Formation energy, maximum zone-centre phonon frequency without LO shift and mean nearest-neighbour distance of crystals of space group P3m1 that contain selenium

Calculated values of the formation energy, maximum zone-centre phonon frequency without LO shift and mean nearest-neighbour distance are reported for 20 crystals of space group P3m1 that contain selenium. UPET was used throughout, with PET-OMat-S as the method.

```
crystal      formation energy (eV/atom)  max. phonon at Γ, no LO shift (cm⁻¹)  mean nearest-neighbour distance (Å)
Zn3CdSeS3                       −0.7310                                   324                               2.3901
Mg2Zn4SeS5                      −0.9675                                   391                               2.3941
Zn2HgSeS2                       −0.5270                                   306                               2.4306
ZnHgSeS                         −0.4304                                   278                               2.4489
ZnCrSe2                         −0.4102                                   224                               2.4921
Zn6Te3Se2S                      −0.5672                                   293                               2.5056
Zn5HgTeSe5                      −0.5586                                   223                               2.5166
Mg3Cd3SeS5                      −1.0111                                   365                               2.5167
ZnHg2SeS2                       −0.3256                                   271                               2.5198
Zn5Hg3Se8                       −0.4884                                   218                               2.5234
Mg8Te3SeS4                      −1.1505                                   331                               2.5371
ZnCd5Se3S3                      −0.6303                                   297                               2.5570
Zn3Te2Se                        −0.5332                                   205                               2.5793
Mn2TeSe                         −0.2136                                   204                               2.6073
ZrHfSiSe6                       −0.5686                                   227                               2.6600
Cd5SnSe4S2                      −0.5512                                   259                               2.6615
Mn5HgTe4Se2                     −0.1545                                   213                               2.6643
ZnSnPbSe3                       −0.4358                                   206                               2.6852
MgCd5Te3Se3                     −0.6171                                   245                               2.7284
Cd2SnTeSe2                      −0.3978                                   146                               2.9319
```

A tendency for the formation energy to be lower in crystals whose maximum zone-centre phonon frequency without LO shift is higher can be seen in the table. Contrary to this tendency, ZnHg2SeS2 has a higher maximum zone-centre phonon frequency without LO shift than Zn3Te2Se (271 cm⁻¹ against 205 cm⁻¹), while its formation energy is higher (−0.3256 eV/atom against −0.5332 eV/atom).

The lowest formation energy is obtained for Mg8Te3SeS4, with −1.1505 eV/atom, and the highest for Mn5HgTe4Se2, with −0.1545 eV/atom. The mean formation energy amounts to −0.9365 eV/atom for the 4 crystals that contain magnesium and to −0.4702 eV/atom for the others.